Consider the following 15 crystals that contain iridium. Their density of states near the Fermi level and Fermi velocity were calculated using VASP at the r2SCAN level, and the results are given in the table. It should be borne in mind that the atomic positions and cell shapes come from a prior relaxation with PBEsol. The mean atomic mass is not a result of the calculations. It follows directly from the chemical formula.

| crystal | structure | DOS within 0.2 eV of the Fermi level (states/eV per atom) | mean atomic mass (u) | mean Fermi velocity (×10⁵ m/s) |
|---|---|---|---|---|
| AlCuIr2 | P4/mmm | 0.905 | 118.74 | 3.190 |
| CuIr | WC type | 1.141 | 127.88 | 3.192 |
| Co2IrMo | P4/mmm | 0.685 | 101.51 | 3.331 |
| NiCuIr | P3m1 | 0.784 | 104.82 | 3.863 |
| PtIrSi | half-Heusler | 0.564 | 138.46 | 4.053 |
| VIr | P4/mmm | 1.014 | 121.58 | 4.704 |
| HfIr3 | Cu3Au type | 0.620 | 188.79 | 5.269 |
| Cu3Ir | Cmmm | 0.522 | 95.71 | 5.470 |
| IrMo | Pmma | 0.631 | 144.09 | 5.817 |
| TaIr2Mo | P4/mmm | 0.644 | 165.34 | 6.139 |
| IrRu3 | Pmm2 | 0.764 | 123.86 | 6.142 |
| IrRu | P4/mmm | 0.854 | 146.64 | 7.207 |
| IrSn | NiAs type | 0.364 | 155.47 | 8.362 |
| LiGa2Ir | Heusler | 0.358 | 84.65 | 8.729 |
| Al3Ir | Cu3Au type | 0.250 | 68.29 | 9.890 |

At one end of the range of Fermi velocities stands Al3Ir, with 9.890 ×10⁵ m/s. At the other end is AlCuIr2, with 3.190 ×10⁵ m/s. The Fermi velocity and the density of states near the Fermi level broadly move in opposite directions: the crystals with a higher Fermi velocity are, for the most part, those with a lower density of states near the Fermi level. Compare IrRu with PtIrSi: IrRu has the higher Fermi velocity, 7.207 ×10⁵ m/s as against 4.053 ×10⁵ m/s, and yet its density of states near the Fermi level (0.854 states/eV per atom) is higher than that of PtIrSi (0.564 states/eV per atom). Of the crystals listed, 4 contain copper. Their mean Fermi velocity is 3.929 ×10⁵ m/s, against 6.331 ×10⁵ m/s for the others.